# Computed maximum gap near the Fermi level and outward shift of the neighbours in point defects in crystals that contain indium

This table summarizes calculated values of maximum gap near the Fermi level and outward shift of the neighbours for 16 point defects in crystals that contain indium. Each value comes from r2SCAN, as implemented in the unnamed plane-wave code.

| crystal | crystal structure | defect | max. gap near the Fermi level (eV) | mean outward shift of neighbours (Å) |
|---|---|---|---|---|
| NaInW2O8 | P2 | W vacancy (4-fold site), cell of 23 atoms | 3.2 | -0.20 |
| TaInO4 | P2/c | O vacancy (next to 1 In and 2 Ta), cell of 23 atoms | 2.6 | -0.14 |
| ScInCdO4 | R3m | Sc-on-Cd antisite, cell of 49 atoms | 2.0 | -0.17 |
| MgGaInTe4 | I-4 | Ga-on-In antisite, cell of 35 atoms | 1.8 | -0.16 |
| Al2InAs2P | P3m1 | P-on-As antisite (next to 4 Al), cell of 54 atoms | 1.8 | -0.06 |
| GaInSe2 | – | Se vacancy (next to 1 Ga and 2 In), sheet, cell of 47 atoms | 1.7 | -0.10 |
| ScAlInN3 | P-3m1 | Sc vacancy, cell of 47 atoms | 1.5 | 0.10 |
| Al2GaInN4 | I-4 | Ga vacancy, cell of 39 atoms | 1.3 | 0.28 |
| Sc2InN3 | P-3m1 | In-on-Sc antisite (site 3 of 3), cell of 48 atoms | 1.2 | 0.04 |
| Ga3In2P3S3 | Pmm2 | S vacancy (2-fold site), cell of 32 atoms | 1.2 | -0.36 |
| AlGaIn5N7 | R3m | N vacancy (site 4 of 7), cell of 41 atoms | 0.6 | -0.05 |
| InAgGeSe4 | I-4 | In vacancy, cell of 34 atoms | 0.6 | -0.66 |
| GaInP2 | P3m1 | In-on-P antisite (next to 3 Ga and 1 In), cell of 36 atoms | 0.5 | 0.18 |
| GaInAs2 | Amm2 | Ga vacancy (site 2 of 2), cell of 31 atoms | 0.4 | -0.15 |
| AlIn5SbAs3P2 | P1 | P vacancy (next to 1 Al and 3 In), cell of 35 atoms | 0.3 | -0.13 |
| AlIn6As7 | Cm | As vacancy (site 5 of 7), cell of 27 atoms | 0.3 | -0.23 |

Knowing the outward shift of the neighbours of a crystal in this set says little about its maximum gap near the Fermi level. The outward shift of the neighbours ranges from -0.66 Å for the In vacancy in InAgGeSe4 to 0.28 Å for the Ga vacancy in Al2GaInN4. The 4 crystals that contain nitrogen have a mean outward shift of the neighbours of 0.09 Å, compared with -0.18 Å for the rest.